This table records the surface energy, mean nearest-neighbour distance and minimum direct gap calculated for 9 films that contain tin. The unnamed code was used with PBE throughout.

| crystal | crystal structure | film | surface energy (J/m²) | mean nearest-neighbour distance (Å) | minimum direct gap (eV) |
|---|---|---|---|---|---|
| SnS2(110) | I-42d | 8.7 Å | 0.5 | 2.362 | 1.558 |
| CdSn2O3(100) | C2/m | 4.6 Å | 0.6 | 2.108 | 1.024 |
| SiGeSnN4(010) | P2_1/m | 7.9 Å | 1.7 | 1.789 | 0.202 |
| SnPbSeS(11-20) | R3m | 12.8 Å | 0.2 | 2.738 | 0.937 |
| Sn2SeS(11-20) | R-3m | 4.2 Å | 0.1 | 2.683 | 1.522 |
| Mg2SnO4(100) | Pbam | 7.8 Å | 1.5 | 2.002 | 1.880 |
| SnSiO4(100) | P-42_1m | 11.3 Å | 0.7 | 1.776 | 1.913 |
| SnPb4Te2S3(010) | I4mm | 12.5 Å | 0.0 | 2.858 | 0.485 |
| GeSn2Te2Se(11-20) | P3m1 | 4.3 Å | 0.2 | 2.791 | 1.047 |

The calculated mean nearest-neighbour distance was largest for SnPb4Te2S3(010) (2.858 Å) and smallest for SnSiO4(100) (1.776 Å). In most cases, a larger mean nearest-neighbour distance went with a lower surface energy.

The tendency did not hold for GeSn2Te2Se(11-20) and Sn2SeS(11-20). GeSn2Te2Se(11-20) had a mean nearest-neighbour distance of 2.791 Å and a surface energy of 0.2 J/m², while Sn2SeS(11-20) had 2.683 Å and 0.1 J/m², so the larger mean nearest-neighbour distance came with the higher surface energy. For SiGeSnN4(010) the mean nearest-neighbour distance was 1.789 Å and the surface energy 1.7 J/m². For SnSiO4(100) the mean nearest-neighbour distance was almost the same, 1.776 Å, while the surface energy was clearly different, 0.7 J/m².